# Results for point defects in crystals that contain antimony: density of states near the Fermi level and defect formation energy

So far I have finished 12 point defects in crystals that contain antimony. The table shows their density of states near the Fermi level and defect formation energy, all calculated with PBEsol in GPAW.

```
crystal,crystal structure,defect,DOS within 0.4 eV of the Fermi level (states/eV per atom),defect formation energy (eV)
SrTiNi2Sb2,R3m,"Ni-on-Sb antisite (4-fold site), cell of 24 atoms",0.4,3.03
ZrGeSb,P4/nmm,"Zr interstitial, cell of 25 atoms",0.3,2.08
NiSbS,P2_13,"Sb-on-S antisite, cell of 24 atoms",0.4,1.17
NiCuSb2,P-3m1,"Sb vacancy, cell of 35 atoms",0.4,1.78
In2AuSb2,P-1,"Au-on-In antisite, cell of 30 atoms",0.4,0.19
Ga2SbAs,R3m,"Sb vacancy (site 1 of 2), cell of 31 atoms",0.1,2.32
SbAs,R3m,"C interstitial, cell of 33 atoms",0.3,3.38
GaIn2SbAs2,P3m1,"As vacancy (next to 1 Ga and 3 In), cell of 23 atoms",0.2,2.26
Hf2GaSb3,P-4m2,"Sb vacancy (9-fold site), cell of 23 atoms",0.5,3.09
AlGa2BSb4,R3m,"Sb interstitial, cell of 33 atoms",0.1,2.39
SrHfSb2,R-3m,"Hf vacancy, cell of 27 atoms",0.4,3.33
InBSbN,R3m,"Sb-on-In antisite, cell of 28 atoms",0.2,1.89
```

In this table, the defect formation energy and the density of states near the Fermi level show no clear connection. The defect energies are for atoms exchanged with the pure elements, and all defects are neutral.